Minimum direct gaps for crystals of three elements

Calculations with PBE in GPAW 26.7.0 supplied the minimum direct gaps shown here for 8 crystals of three elements. Prior to these calculations, PBEsol was used to relax the structures. Only the formula is needed for the mean atomic mass, so it is not a result of the calculations.

| crystal | structure | mean atomic mass (u) | minimum direct gap (eV) |
|---|---|---|---|
| Y6NiI10 | P-1 | 109 | 0.5 |
| NaPt2S3 | R-3m | 85 | 1.1 |
| Ga4InP5 | I-4 | 55 | 1.6 |
| MgCdS2 | Cm | 50 | 2.1 |
| InAlN2 | Pm | 42 | 1.9 |
| MgZn2S3 | Pmn2_1 | 42 | 2.5 |
| ZnSiO3 | R-3 | 28 | 4.2 |
| LiGaO2 | P4_12_12 | 27 | 3.4 |

- In general, a larger minimum direct gap goes with a lower mean atomic mass in this table.
- For MgCdS2 (minimum direct gap 2.1 eV, mean atomic mass 50 u) and InAlN2 (minimum direct gap 1.9 eV, mean atomic mass 42 u), the tendency fails: the larger minimum direct gap belongs to MgCdS2, yet its mean atomic mass is higher.
- At 4.2 eV, the minimum direct gap of ZnSiO3 is the largest listed. Y6NiI10 sits at the other end with 0.5 eV.